## Maximum gap near the Fermi level and maximum atomic spin moment of aluminium vacancies

The table lists the maximum gap near the Fermi level and maximum atomic spin moment of 12 aluminium vacancies, calculated with PBE in CP2K. Structures had been relaxed with PBEsol before these calculations.

```json
[
  {"crystal": "Al3GaO6", "crystal structure": "R3", "defect": "Al vacancy (site 2 of 3), cell of 39 atoms", "max. gap near the Fermi level (eV)": 4.4, "max. spin moment of an atom (μB)": 0.46},
  {"crystal": "Al2BN3", "crystal structure": "–", "defect": "Al vacancy, sheet, cell of 23 atoms", "max. gap near the Fermi level (eV)": 2.2, "max. spin moment of an atom (μB)": 0.93},
  {"crystal": "ScAlO3", "crystal structure": "R3c", "defect": "Al vacancy, cell of 39 atoms", "max. gap near the Fermi level (eV)": 4.3, "max. spin moment of an atom (μB)": 0.45},
  {"crystal": "Al2GaInO6", "crystal structure": "R3", "defect": "Al vacancy (site 2 of 2), cell of 39 atoms", "max. gap near the Fermi level (eV)": 2.7, "max. spin moment of an atom (μB)": 0.46},
  {"crystal": "Al5InN6", "crystal structure": "Cm", "defect": "Al vacancy (site 3 of 5), cell of 23 atoms", "max. gap near the Fermi level (eV)": 1.4, "max. spin moment of an atom (μB)": 0.76},
  {"crystal": "AlGaO3", "crystal structure": "R32", "defect": "Al vacancy, cell of 39 atoms", "max. gap near the Fermi level (eV)": 3.7, "max. spin moment of an atom (μB)": 0.44},
  {"crystal": "Al2O3", "crystal structure": "R-3c", "defect": "Al vacancy, cell of 39 atoms", "max. gap near the Fermi level (eV)": 5.7, "max. spin moment of an atom (μB)": 0.47},
  {"crystal": "Al4SbAs3", "crystal structure": "P3m1", "defect": "Al vacancy (site 1 of 4), cell of 31 atoms", "max. gap near the Fermi level (eV)": 0.7, "max. spin moment of an atom (μB)": 0.44},
  {"crystal": "AlP", "crystal structure": "wurtzite", "defect": "Al vacancy, cell of 47 atoms", "max. gap near the Fermi level (eV)": 1.7, "max. spin moment of an atom (μB)": 0.58},
  {"crystal": "Al2SeS", "crystal structure": "–", "defect": "Al vacancy (next to 1 Al and 3 Se), sheet, cell of 35 atoms", "max. gap near the Fermi level (eV)": 1.6, "max. spin moment of an atom (μB)": 0.10},
  {"crystal": "GaAl3N4", "crystal structure": "P-42m", "defect": "Al vacancy (site 1 of 2), −3% biaxial strain in the (001) plane, cell of 31 atoms", "max. gap near the Fermi level (eV)": 2.3, "max. spin moment of an atom (μB)": 0.70},
  {"crystal": "LaYAl2O6", "crystal structure": "R32", "defect": "Al vacancy, cell of 39 atoms", "max. gap near the Fermi level (eV)": 4.6, "max. spin moment of an atom (μB)": 0.46}
]
```

The maximum gap near the Fermi level is largest for the Al vacancy in Al2O3 and smallest for the Al vacancy in Al4SbAs3, at 5.7 eV and 0.7 eV. Knowing the maximum gap near the Fermi level says little here about the maximum atomic spin moment.